**Calculated surface energy, mean nearest-neighbour distance, ionisation energy and minimum direct gap for films that contain sulfur**

This page lists the surface energy, mean nearest-neighbour distance, ionisation energy and minimum direct gap of 9 films that contain sulfur. I calculated all values with r2SCAN+D4 in the unnamed plane-wave code.

```
crystal           crystal structure    film  surface energy (J/m²)  mean nearest-neighbour distance (Å)  ionisation energy (eV)  minimum direct gap (eV)
Ag2S3(100)                     Fdd2   6.0 Å                    0.5                               2.2184                   5.724                    1.306
MgCdHg3S5(100)                 Imm2   8.3 Å                    0.4                               2.4621                   5.993                    1.437
Ga4CdBi4S(010)                  R3m   4.4 Å                    0.4                               2.5901                   4.689                    1.455
AgGaS2(110)                   I-42d  14.0 Å                    0.6                               2.3131                   6.224                    2.057
ZnBe3TeSe2S(010)                 Cm  15.2 Å                    0.8                               2.2055                   5.896                    2.108
In2S3(10-10)                   R-3c   5.7 Å                    0.5                               2.4234                   6.767                    2.325
CdS(10-10)                 wurtzite   3.6 Å                    0.4                               2.4528                   5.944                    2.393
KAuS(100)                      Cmcm   9.4 Å                    0.3                               2.6038                   4.429                    2.431
MgCdS2(11-20)                  P3m1   8.1 Å                    0.6                               2.4180                   6.596                    3.014
```

Mean nearest-neighbour distance ranges from 2.2055 Å for ZnBe3TeSe2S(010) up to 2.6038 Å for KAuS(100). On the whole, surface energy falls as mean nearest-neighbour distance rises in this table, with some exceptions. One case against the trend: for MgCdS2(11-20) the mean nearest-neighbour distance is 2.4180 Å and the surface energy is 0.6 J/m², for Ag2S3(100) the mean nearest-neighbour distance is 2.2184 Å and the surface energy is 0.5 J/m². The larger mean nearest-neighbour distance here comes with the higher surface energy. With almost equal mean nearest-neighbour distances, 2.2184 Å for Ag2S3(100) and 2.2055 Å for ZnBe3TeSe2S(010), the two still differ clearly in surface energy: 0.5 J/m² against 0.8 J/m².